**Calculated density of states near the Fermi level, mean nearest-neighbour distance and Poisson's ratio for crystals of space group I-4m2**

We calculated density of states near the Fermi level, mean nearest-neighbour distance and Poisson's ratio for 10 crystals of space group I-4m2 with r2SCAN, using the unnamed code. The table gives the results.

```
crystal	DOS within 0.2 eV of the Fermi level (states/eV per atom)	mean nearest-neighbour distance (Å)	Poisson's ratio
VMoC	0.70	2.00	0.27
WMoC	0.37	2.08	0.25
ZrHfTi2N4	0.39	2.18	0.24
ZrHf2TiN4	0.35	2.23	0.24
Zr2HfNbN4	0.38	2.25	0.27
HfPtRuSi2	0.34	2.46	0.30
CaCoNiGe2	0.44	2.50	0.25
PdPtGe	0.27	2.53	0.39
LiIn2BiSe2	0.10	2.65	0.30
AlCuPt2	0.34	2.65	0.41
```

Of the crystals listed, 3 contain platinum. Their mean Poisson's ratio is 0.37, compared with 0.26 for the others. Crystals with a higher Poisson's ratio mostly have a larger mean nearest-neighbour distance.

Against this tendency, VMoC has a higher Poisson's ratio than ZrHf2TiN4 (0.27 against 0.24) and still a smaller mean nearest-neighbour distance (2.00 Å against 2.23 Å). The tendency also fails for Zr2HfNbN4 and CaCoNiGe2. With Poisson's ratio values of 0.27 and 0.25, Zr2HfNbN4 has the higher Poisson's ratio, yet its mean nearest-neighbour distance, 2.25 Å, is smaller than that of CaCoNiGe2, 2.50 Å.

Whether every crystal listed here can be made is not settled by these calculations. Some are known only on paper.